Below are the minimum direct gaps of 8 crystals that contain aluminium. These were computed, not measured. We used PBEsol as run in FLEUR MaX-R8.1. A prior relaxation with PBE supplied the crystal structures. The mean atomic mass was not a result of the calculations. It followed from the formula.

| crystal | structure | mean atomic mass (u) | minimum direct gap (eV) |
|---|---|---|---|
| AlInSbP | Pmm2 | 74 | 0.16 |
| TaAlPb2O6 | P4/mmm | 72 | 1.52 |
| Al2SbAs | P3m1 | 63 | 0.19 |
| AlInP2 | R3m | 51 | 1.35 |
| Al2GaAs2P | P3m1 | 51 | 1.19 |
| ScAlInN3 | I4mm | 38 | 0.96 |
| LuScAl2O6 | I-42m | 37 | 3.06 |
| Al3BN4 | P-43m | 18 | 3.24 |

Of all the crystals, Al3BN4 reached the largest minimum direct gap: 3.24 eV. AlInSbP had the smallest minimum direct gap: 0.16 eV. Minimum direct gap and mean atomic mass tended to move in opposite directions. A larger minimum direct gap usually came with a lower mean atomic mass. The tendency failed for TaAlPb2O6 and ScAlInN3. TaAlPb2O6 had a larger minimum direct gap (1.52 eV against 0.96 eV). But its mean atomic mass of 72 u was higher than the 38 u of ScAlInN3. Among the crystals that contain indium, 3 in all, the minimum direct gap averaged 0.82 eV. The remaining crystals averaged 1.84 eV.

Not all of these crystals are known to be makeable. Some exist only as calculations.